## Point defects in crystals that contain silicon: maximum shift of a host atom and outward shift of the neighbours

The maximum shift of a host atom and outward shift of the neighbours below are computed values. We got them with Tersoff in LAMMPS, for 14 point defects in crystals that contain silicon.

```
crystal  crystal structure                                                                                        defect  max. shift of a host atom (Å)  mean outward shift of neighbours (Å)
SiGe6                 R-3m                                                           Ge-on-Si antisite, cell of 56 atoms                           0.03                                  0.03
SiGe              P6_3/mmc                                                           Ge-on-Si antisite, cell of 32 atoms                           0.03                                  0.03
SiGe5                   Cm  Si-on-Ge antisite (site 3 of 5), +1.5% biaxial strain in the (11-20) plane, cell of 24 atoms                           0.04                                 -0.03
Si5Ge2                  Cm                                            Ge-on-Si antisite (site 2 of 10), cell of 42 atoms                           0.04                                  0.03
SiGe4                 R-3m                                             Si-on-Ge antisite (site 4 of 4), cell of 30 atoms                           0.04                                 -0.03
Si9Ge                   Cm                                             Ge-on-Si antisite (site 1 of 9), cell of 30 atoms                           0.04                                  0.03
Si7Ge                   Pm                                                                  Ge vacancy, cell of 31 atoms                           0.22                                  0.19
Si11Ge5                 Pm                                                    Ge vacancy (site 4 of 5), cell of 31 atoms                           0.23                                  0.15
SiC                   Imm2                         C vacancy, +2.25% biaxial strain in the (110) plane, cell of 31 atoms                           0.26                                  0.23
Si3C                 P-4m2     C-on-Si antisite (next to 2 C), +1.2% biaxial strain in the (001) plane, cell of 32 atoms                           0.37                                 -0.36
Si5Ge               Cmc2_1                                                    Si vacancy (site 2 of 5), cell of 35 atoms                           0.39                                  0.33
Si7C                 P-43m                                                   Si vacancy (next to 4 Si), cell of 31 atoms                           0.49                                 -0.34
Si5C                 P-6m2                                                    Si vacancy (site 1 of 5), cell of 35 atoms                           0.56                                  0.40
Si13Ge                 R3m                                                  Si vacancy (site 10 of 13), cell of 41 atoms                           0.58                                 -0.07
```

The outward shift of the neighbours runs from -0.36 Å for the C-on-Si antisite in Si3C up to 0.40 Å for the Si vacancy in Si5C. Sort by the outward shift of the neighbours and look at the maximum shift of a host atom. It jumps around. No clear relation.